Listed below are 6 crystals that contain tantalum together with their volume per atom, Poisson's ratio and Debye temperature. All values were obtained from r2SCAN calculations performed in the unnamed plane-wave code.

| crystal | structure | volume per atom (Å³) | Poisson's ratio | elastic Debye temperature (K) |
|---|---|---|---|---|
| TaNbSb2 | Imm2 | 21.196 | 0.33 | 276.2 |
| TaWMo2 | Heusler | 16.165 | 0.31 | 381.2 |
| TaGaO4 | I4_1/amd | 11.027 | 0.35 | 494.3 |
| TaO | Pm-3m | 12.423 | 0.24 | 525.5 |
| TaW2N3 | P-62m | 10.370 | 0.28 | 537.3 |
| Zr3Ta5N8 | Amm2 | 11.074 | 0.25 | 587.7 |

In general, a higher Debye temperature is accompanied by a smaller volume per atom, with some exceptions. The tendency does not hold for TaO and TaGaO4. Although the Debye temperature of TaO is higher (525.5 K compared with 494.3 K), its volume per atom, 12.423 Å³, is larger than that of TaGaO4, 11.027 Å³. TaNbSb2 shows the largest volume per atom in the set, 21.196 Å³, while TaW2N3 shows the smallest, 10.370 Å³.